## Computed density and volume per atom for a set of elemental crystals

This table gathers calculated values of the density and volume per atom for 7 elemental crystals. All of them come from r2SCAN calculations run in VASP.

<table>
<tr><th>crystal</th><th>structure</th><th>density (g/cm³)</th><th>volume per atom (Å³)</th></tr>
<tr><td>Ba</td><td>Cmmm</td><td>2.80</td><td>81.3</td></tr>
<tr><td>Sn</td><td>fcc</td><td>7.21</td><td>27.4</td></tr>
<tr><td>Rh</td><td>I4_1/amd</td><td>11.23</td><td>15.2</td></tr>
<tr><td>Cu</td><td>bcc</td><td>9.15</td><td>11.5</td></tr>
<tr><td>Te</td><td>I4_1/amd</td><td>6.61</td><td>32.0</td></tr>
<tr><td>Cr</td><td>I4_1/amd</td><td>7.13</td><td>12.1</td></tr>
<tr><td>Ba</td><td>I4/mmm</td><td>3.48</td><td>65.5</td></tr>
</table>

- Looking at the density column, Rh stands at the top with 11.23 g/cm³, whereas Ba (Cmmm), at 2.80 g/cm³, has the lowest density of the table.
- For most pairs of crystals in the table, the one whose density is higher has the smaller volume per atom.
- Not every pair fits the tendency. The density of Sn (7.21 g/cm³) is higher than that of Cr (7.13 g/cm³), but the volume per atom of Sn, 27.4 Å³, is larger than the 12.1 Å³ found for Cr.